### Table of point defects in crystals that contain phosphorus: maximum gap near the Fermi level and distance to the site's neighbours

Below, the maximum gap near the Fermi level and distance to the site's neighbours of 12 point defects in crystals that contain phosphorus are shown. These values were obtained from LDA calculations in VASP.

| crystal | crystal structure | defect | max. gap near the Fermi level (eV) | mean distance to neighbours (Å) |
|---|---|---|---|---|
| MgPSe3 | – | 25% Si, sheet | 1.98 | 2.25 |
| SbPO5 | C2/c | N-doped, cell of 28 atoms | 1.89 | 1.62 |
| Al4AsP3 | Pm | 12.5% Zn | 1.46 | 2.35 |
| Ga5AsP4 | R3m | Mg-doped, cell of 30 atoms | 1.32 | 2.46 |
| Ca4P2O | Fmmm | F-doped, +1.5% biaxial strain in the (110) plane, cell of 35 atoms | 1.23 | 2.26 |
| Ga2AsP | Pm | C-doped, cell of 24 atoms | 0.83 | 2.02 |
| GaAlP2 | P3m1 | N-doped, cell of 36 atoms | 0.82 | 2.02 |
| NaGe3P3 | Pmc2_1 | Sr-doped, cell of 28 atoms | 0.63 | 3.06 |
| Ga3As2P | P3m1 | 8.33% Se | 0.57 | 2.52 |
| GaIn2P3 | P3m1 | Sn-doped, cell of 24 atoms | 0.56 | 2.52 |
| Ga4AsP3 | Pmm2 | 25% Sn | 0.41 | 2.59 |
| Ga2InAsP2 | P3m1 | S-doped, cell of 24 atoms | 0.36 | 2.48 |

The distance to the site's neighbours ranges from 1.62 Å for N-doped SbPO5 to 3.06 Å for Sr-doped NaGe3P3. When the crystals are compared, a larger maximum gap near the Fermi level is usually matched by a smaller distance to the site's neighbours.

Sr-doped NaGe3P3 is an exception. Its maximum gap near the Fermi level is larger than that of S-doped Ga2InAsP2 (0.63 eV against 0.36 eV). Yet its distance to the site's neighbours, 3.06 Å, is larger than that of S-doped Ga2InAsP2, 2.48 Å. Al4AsP3 with 12.5% Zn and N-doped GaAlP2 also go against the tendency. Al4AsP3 with 12.5% Zn has the larger maximum gap near the Fermi level (1.46 eV against 0.82 eV). Yet its distance to the site's neighbours is larger than that of N-doped GaAlP2: 2.35 Å against 2.02 Å.